## Crystals that contain iron and their calculated density of states near the Fermi level, Fermi velocity and maximum atomic spin moment

The table below lists 13 crystals that contain iron with their density of states near the Fermi level, Fermi velocity and maximum atomic spin moment. All of these values come from LDA calculations run in Quantum ESPRESSO. Before any of this, the structures had already been relaxed with PBE.

```
crystal   structure  DOS within 0.2 eV of the Fermi level (states/eV per atom)  mean Fermi velocity (×10⁵ m/s)  max. spin moment of an atom (μB)
CrFeAs2       P-3m1                                                       0.71                             3.1                              2.25
MnFeCoPt       P4mm                                                       0.76                             3.0                              3.34
AlFePN         P3m1                                                       0.81                             2.6                              2.85
FeCo2        I4/mmm                                                       0.82                             3.7                              2.55
Fe2CoAu        Pmmm                                                       0.83                             3.1                              2.62
FePt           R-3m                                                       0.85                             4.1                              2.90
Fe3Sn         Fm-3m                                                       0.90                             3.3                              2.62
Fe2Ni     CdI2 type                                                       1.01                             2.9                              2.53
Fe2CoNi        P4mm                                                       1.08                             2.6                              2.48
FeCo2     CdI2 type                                                       1.08                             2.9                              2.42
FeCo           R-3m                                                       1.18                             2.8                              2.49
FeSe      NiAs type                                                       1.43                             1.2                              2.80
MnFeNiPt       P4mm                                                       1.94                             1.3                              3.26
```

Knowing the maximum atomic spin moment of a crystal here doesn't let you guess its Fermi velocity. There is no clear pattern between them. Of all the crystals here, MnFeCoPt has the largest maximum atomic spin moment, at 3.34 μB, and CrFeAs2 has the smallest, at 2.25 μB. A quick split helps here: the 3 crystals that contain platinum come to 3.17 μB in mean maximum atomic spin moment, the others to 2.56 μB. Whether all of these crystals can be made is not something these calculations show. Some exist only on paper.